**Crystals that contain germanium: densities**

Below are the densities of 17 crystals that contain germanium. They come from PBEsol calculations in VASP 6.6.1. The mean atomic mass follows directly from the composition. It is not computed.

| crystal | structure | mean atomic mass (u) | density (g/cm³) |
|---|---|---|---|
| Cs5RbAu2Ge8 | Pm | 108 | 5.2 |
| GePb2C | Pm | 125 | 9.6 |
| In2Ge2O7 | C2/m | 44 | 5.6 |
| LaCeFe2Ge2 | P4mm | 89 | 7.8 |
| Pd4GePb | P-6m2 | 118 | 12.1 |
| ZrWGe4O8 | P2/m | 50 | 6.0 |
| Ti3GeO8 | P312 | 29 | 2.1 |
| TiWGe | P-62m | 101 | 10.9 |
| AuPd2Ge | Heusler | 121 | 13.0 |
| ZnCu2GeTeSe3 | P1 | 79 | 5.8 |
| Si5Ge2Sn3 | Cm | 64 | 4.4 |
| Si7Ge4Sn | Cm | 50 | 3.8 |
| Si11GeN16 | P1 | 22 | 3.4 |
| Sc2AlAuGe2 | Pmm2 | 77 | 7.2 |
| Si2GeP4 | P2_1/m | 36 | 2.7 |
| AlGeP | P3m1 | 44 | 3.4 |
| Pt3SiGe | Cmcm | 137 | 14.7 |

Pt3SiGe has the highest density, 14.7 g/cm³. Ti3GeO8 has the lowest density, 2.1 g/cm³. In most cases, a higher mean atomic mass goes with a higher density. Cs5RbAu2Ge8 and Sc2AlAuGe2 go against this trend. The mean atomic mass of Cs5RbAu2Ge8 is higher (108 u against 77 u). Yet its density is lower: 5.2 g/cm³ against 7.2 g/cm³. Cs5RbAu2Ge8 is less dense than Sc2AlAuGe2 despite its heavier atoms. The reason is the room they take up: the volume per atom is 34.642 Å³, against 17.598 Å³ for Sc2AlAuGe2. GePb2C and Pd4GePb also break the trend. GePb2C has the higher mean atomic mass (125 u vs. 118 u), yet its density is lower than that of Pd4GePb (9.6 g/cm³ vs. 12.1 g/cm³). The volume per atom of GePb2C is 21.676 Å³, compared with 16.109 Å³ for Pd4GePb. This outweighs the heavier atoms of GePb2C, so GePb2C is the less dense of the two.